**Films that contain selenium, computed mean nearest-neighbour distance and surface energy**

This table covers 12 films that contain selenium. The columns give mean nearest-neighbour distance and surface energy, calculated with PBE in Quantum ESPRESSO.

| crystal | crystal structure | film | mean nearest-neighbour distance (Å) | surface energy (J/m²) |
|---|---|---|---|---|
| Co2SeC(100) | Pmn2_1 | 8.3 Å | 1.940 | 0.4 |
| SnPb4Te4Se(11-20) | R3m | 9.1 Å | 2.998 | 0.2 |
| Pb4SeS3(10-10) | R-3m | 6.2 Å | 2.735 | 0.4 |
| SnPb4Se5(100) | I4/mmm | 6.6 Å | 2.872 | 0.5 |
| Sr2SeS(110) | P4/mmm | 15.5 Å | 3.040 | 0.3 |
| CdHg4Se5(100) | I-4m2 | 4.4 Å | 2.614 | 0.1 |
| Bi2SeO2(100) | I4/mmm | 3.9 Å | 2.289 | 0.3 |
| Cd4PbSe5(100) | Imm2 | 8.9 Å | 2.673 | 0.2 |
| CoAuSe4(010) | P2_1/c | 9.0 Å | 2.423 | 0.3 |
| Cd4Se3S(010) | Cm | 10.8 Å | 2.594 | 0.2 |
| InCuSeS(11-20) | R3m | 6.0 Å | 2.360 | 0.3 |
| PbSe(110) | rock salt | 8.8 Å | 2.880 | 0.3 |

Here the mean nearest-neighbour distance says little about the surface energy. No clear trend is seen. Sr2SeS(110) has the largest mean nearest-neighbour distance in the table, 3.040 Å. The smallest mean nearest-neighbour distance belongs to Co2SeC(100), with 1.940 Å. Compare SnPb4Se5(100) and PbSe(110). The mean nearest-neighbour distance is 2.872 Å and 2.880 Å, nearly equal. The surface energy is 0.5 J/m² and 0.3 J/m², clearly different.